We calculated the energy above the bulk, mean nearest-neighbour distance and band gap of 10 sheets that contain zinc with LDA. The calculations were run in CP2K, and the results are collected in the table below.

| crystal | form | energy above the bulk (J/m²) | mean nearest-neighbour distance (Å) | band gap (eV) |
|---|---|---|---|---|
| ZnCdBr2Cl2 | single layer | 0.129 | 2.520 | 3.505 |
| Mg2ZnCl6 | single layer | 0.152 | 2.446 | 5.200 |
| ZnPbTe2 | single layer | 0.183 | 2.703 | 1.356 |
| Zn2PBr | single layer | 0.195 | 2.330 | 0.248 |
| ZnPbO2 | 2 layers | 0.226 | 2.112 | 0.000 |
| ZnSnSe2 | single layer | 0.250 | 2.527 | 1.088 |
| ZnSn3O4 | single layer | 0.342 | 2.069 | 2.563 |
| ZnSiGe2Te2 | 2 layers | 0.504 | 2.461 | 0.000 |
| ZnIn2S4 | 2 layers | 0.561 | 2.414 | 0.000 |
| ZnSnTeSe | 2 layers | 1.103 | 2.650 | 0.000 |

The energy above the bulk and the band gap tend to run in opposite directions here. Where the energy above the bulk is higher, the band gap is mostly smaller. Compare ZnSn3O4 with Zn2PBr: the energy above the bulk of ZnSn3O4 is higher (0.342 J/m² against 0.195 J/m²), while its band gap is larger (2.563 eV against 0.248 eV). This runs against the tendency.